For 8 crystals of four elements, I computed the mean nearest-neighbour distance, effective hole mass and formation energy with Quantum ESPRESSO at the WC level, and the results are collected in the following table. Unlike the other columns, the mean atomic mass was not calculated but derived from the formula of each crystal.

```
crystal             mean nearest-neighbour distance (Å)  mean atomic mass (u)  hole mass (mₑ)  formation energy (eV/atom)
SrMg2AsP (P3m1)                                  2.7291                  48.4           0.287                     -0.9853
K2GePbO4 (C2)                                    2.0768                  52.8           3.970                     -1.5791
InTlAg2I4 (I422)                                 3.0078                 130.3           0.386                     -0.4869
NaLiZn3Te4 (P-43m)                               2.6771                  81.8           0.242                     -0.4747
MgPbSeS (P3m1)                                   2.5754                  85.6           0.590                     -0.7650
LaScAl2O6 (R32)                                  1.9619                  33.4           0.984                     -3.2834
MgCdSeS (P3m1)                                   2.4956                  61.9           0.483                     -0.9391
CaMg2AsP (P3m1)                                  2.6824                  38.9           0.290                     -0.9730
```

As a tendency, the effective hole mass and the mean nearest-neighbour distance run in opposite directions: the crystals whose effective hole mass is larger mostly have a mean nearest-neighbour distance that is smaller. The tendency does not hold for InTlAg2I4 and NaLiZn3Te4. The effective hole mass is 0.386 mₑ for InTlAg2I4 and 0.242 mₑ for NaLiZn3Te4, so it is larger for InTlAg2I4, whereas the mean nearest-neighbour distance of InTlAg2I4 (3.0078 Å) is larger than that of NaLiZn3Te4 (2.6771 Å). At 3.970 mₑ, the effective hole mass of K2GePbO4 is the largest in the set. The smallest effective hole mass belongs to NaLiZn3Te4, with 0.242 mₑ.